**Computed distance to the site's neighbours and change in volume per atom across point defects in crystals that contain palladium**

Calculations with r2SCAN in VASP gave the distance to the site's neighbours and change in volume per atom of 10 point defects in crystals that contain palladium, which are listed here.

| crystal | crystal structure | defect | mean distance to neighbours (Å) | change in volume (%) |
|---|---|---|---|---|
| NaPd3O4 | Pm-3n | Hf-doped, cell of 32 atoms | 2.2457 | 2.2 |
| In2Pd2Bi | P3m1 | 8.33% Pb | 2.8748 | 1.1 |
| MgPd3 | I4/mmm | 4.17% Cd | 2.8246 | 1.0 |
| BaPd2 | cubic Laves | Ag-doped, cell of 24 atoms | 2.8372 | 0.9 |
| V3Pd | Pm-3n | Ag-doped, cell of 32 atoms | 2.7036 | 0.5 |
| Hf2Pd | I4/mmm | 5.56% Zr | 3.1425 | 0.2 |
| CdPd5As | P4/mmm | 20% Zn | 2.8259 | -0.3 |
| Rb2Pd3Se4 | Fddd | Fe-doped, cell of 36 atoms | 2.3917 | -0.6 |
| Pd | fcc | 6.25% Re | 2.7187 | -0.8 |
| LiAl2Pd | Heusler | 12.5% Ni | 2.5363 | -1.3 |

In these data, the distance to the site's neighbours gives no clear indication of the change in volume per atom. The distance to the site's neighbours ranges from 2.2457 Å for Hf-doped NaPd3O4 to 3.1425 Å for Hf2Pd with 5.56% Zr.